Crystals that contain aluminium: calculated formation energy and volume per atom

The table lists formation energy and volume per atom for 9 crystals that contain aluminium, all calculated at the MACE-MPA-0+D3(BJ) level with MACE.

| crystal | formation energy (eV/atom) | volume per atom (Å³) |
|---|---|---|
| SrHfAl2O6 (I-42m) | -3.274 | 10.2 |
| TaAlO4 (Cmc2_1) | -2.902 | 12.0 |
| BaAl2SnO6 (R32) | -2.538 | 11.4 |
| ScAlN2 (C2/m) | -1.651 | 9.9 |
| InAlN2 (P-4m2) | -0.745 | 12.7 |
| Al4As3P (P-43m) | -0.461 | 22.1 |
| AlIn2AsP2 (P3m1) | -0.253 | 24.6 |
| AlGa2SbAs2 (Imm2) | -0.241 | 24.7 |
| GaAlSb2 (Cm) | -0.103 | 28.8 |

Of all entries, GaAlSb2 has the highest formation energy (-0.103 eV/atom) and SrHfAl2O6 the lowest (-3.274 eV/atom). Crystals with a higher formation energy mostly have a larger volume per atom as well, though not in every case. Not every pair fits. ScAlN2 has -1.651 eV/atom for the formation energy and TaAlO4 has -2.902 eV/atom, but the volume per atom of ScAlN2 (9.9 Å³) is smaller than that of TaAlO4 (12.0 Å³).